The table below lists the density of states near the Fermi level and substitution energy I have calculated so far for 10 point defects in crystals that contain tungsten, using PBEsol in the unnamed plane-wave code.

| crystal | crystal structure | defect | DOS within 0.4 eV of the Fermi level (states/eV per atom) | substitution energy (eV) |
|---|---|---|---|---|
| WSiGe | I4mm | Sb-doped, cell of 27 atoms | 0.21 | 1.6 |
| WC | WC type | F-doped, cell of 36 atoms | 0.19 | 1.4 |
| W2B | I4/mcm | Re-doped, cell of 24 atoms | 0.55 | 0.1 |
| ReW6 | C2/m | Cr-doped, cell of 28 atoms | 0.63 | 0.0 |
| TaWS4 | – | Nb-doped, sheet, cell of 36 atoms | 0.41 | 0.0 |
| NbWMo | P3m1 | Ti-doped, cell of 27 atoms | 0.54 | −0.1 |
| Ni4W | I4/m | Pt-doped, cell of 30 atoms | 1.01 | −0.2 |
| W2MoSi4Ge2 | Fmm2 | Ti-doped, cell of 27 atoms | 0.25 | −0.6 |
| W4Si5Ge3 | Cm | Mo-doped, cell of 36 atoms | 0.18 | −0.6 |
| WN | WC type | Ni-doped, cell of 36 atoms | 0.44 | −1.0 |

Pt-doped Ni4W comes out with the highest density of states near the Fermi level in the table, 1.01 states/eV per atom, while the lowest density of states near the Fermi level, 0.18 states/eV per atom, belongs to Mo-doped W4Si5Ge3. As far as these results go, there is no clear link between substitution energy and density of states near the Fermi level. For the 3 entries that contain germanium, I get a mean density of states near the Fermi level of 0.21 states/eV per atom. The other crystals give a mean of 0.54 states/eV per atom.

The defects are neutral, and their energies are for atoms exchanged with the pure elements.